# Table of surface energy and mean nearest-neighbour distance for films with (110) faces

Below are 8 films with (110) faces with their surface energy and mean nearest-neighbour distance. All values are calculated, with PBEsol in VASP.

\begin{tabular}{lrrrr}
\hline
crystal & crystal structure & film & surface energy (J/m²) & mean nearest-neighbour distance (Å) \\
\hline
InSb(110) & zinc blende & 9.2 Å & 0.4 & 2.814 \\
LiPd(110) & CsCl type & 8.3 Å & 1.2 & 2.531 \\
ScNiSb(110) & half-Heusler & 8.5 Å & 1.6 & 2.516 \\
MnInNi2(110) & Heusler & 8.4 Å & 1.6 & 2.491 \\
CdS(110) & zinc blende & 6.2 Å & 0.5 & 2.474 \\
ZrNiSn(110) & half-Heusler & 4.3 Å & 1.9 & 2.462 \\
Al4Co2NiPt(110) & P4/mmm & 9.9 Å & 2.0 & 2.447 \\
TaC(110) & zinc blende & 17.0 Å & 2.5 & 2.052 \\
\hline
\end{tabular}

The surface energy ranges from 0.4 J/m² for InSb(110) to 2.5 J/m² for TaC(110). I find that a larger mean nearest-neighbour distance usually goes with a lower surface energy here. The tendency does not hold for ScNiSb(110) and CdS(110). The mean nearest-neighbour distance of ScNiSb(110) is larger (2.516 Å against 2.474 Å), but its surface energy (1.6 J/m²) is higher than that of CdS(110) (0.5 J/m²).